rev-vdW-DF2 calculations in CP2K gave the change in volume per atom and maximum gap near the Fermi level listed here for 10 point defects in crystals that contain oxygen.

| crystal | crystal structure | defect | change in volume (%) | max. gap near the Fermi level (eV) |
|---|---|---|---|---|
| Ru2BiAsO6 | R3 | P-doped, cell of 40 atoms | 0.686 | 0.643 |
| LiSn2SbO6 | R3 | Nb-doped, cell of 30 atoms | 1.190 | 1.248 |
| BaTiO3 | Amm2 | Y-doped, cell of 40 atoms | −2.822 | 2.040 |
| SiGe3O8 | P2/m | 16.7% Al | −0.717 | 2.218 |
| SrSiO3 | cubic perovskite | Ag-doped, cell of 40 atoms | −0.541 | 2.425 |
| LaCuO2 | R-3m | Y-doped, cell of 32 atoms | −2.017 | 2.574 |
| La3NbO7 | Pnma | Y-doped, cell of 44 atoms | −0.829 | 2.921 |
| LaTaO4 | Cmc2_1 | Hf-doped, cell of 24 atoms | −3.841 | 3.575 |
| RbReO4 | I4_1/a | Tc-doped, cell of 24 atoms | 0.059 | 3.642 |
| AlHO2 | Cmc2_1 | 12.5% Si, +0.8% biaxial strain in the (010) plane | 3.853 | 4.773 |

At 4.773 eV, the maximum gap near the Fermi level of AlHO2 with 12.5% Si is the largest in the table. At 0.643 eV, that of P-doped Ru2BiAsO6 is the smallest. In this table, maximum gap near the Fermi level and change in volume per atom show no clear relation. Hf-doped LaTaO4 and Tc-doped RbReO4 have nearly the same maximum gap near the Fermi level (3.575 eV and 3.642 eV) but clearly different change in volume per atom: −3.841 % against 0.059 %.